Using the unnamed code and the PBE method, we computed the volume per atom and density for 7 crystals of space group Fm-3m that contain yttrium, and the table gathers them in one place. Unlike the other columns, the mean atomic mass requires no calculation of the crystal. The formula alone fixes it.

| crystal | volume per atom (Å³) | mean atomic mass (u) | density (g/cm³) |
|---|---|---|---|
| NaYCl6 | 39.69 | 40.6 | 1.7 |
| LiY3 | 29.66 | 68.4 | 3.8 |
| Y3Ge6S | 24.84 | 73.5 | 4.9 |
| K2YZnC6N6 | 23.62 | 24.3 | 1.7 |
| YTl2OsC6N6 | 21.39 | 52.8 | 4.1 |
| Ca2YFeC6N6 | 20.05 | 23.8 | 2.0 |
| Y2WC6 | 18.36 | 48.2 | 4.4 |

There is a general tendency in the table for a higher mean atomic mass to go along with a higher density. Compare LiY3 and Y2WC6: the mean atomic mass is higher for LiY3 (68.4 u, against 48.2 u), while the density is lower (3.8 g/cm³, against 4.4 g/cm³). Why is LiY3 less dense than Y2WC6 despite its heavier atoms? The difference in volume per atom, 29.66 Å³ against 18.36 Å³, accounts for it fully.

Volumes calculated with PBE tend to be a little larger than measured ones, so the densities come out a little low.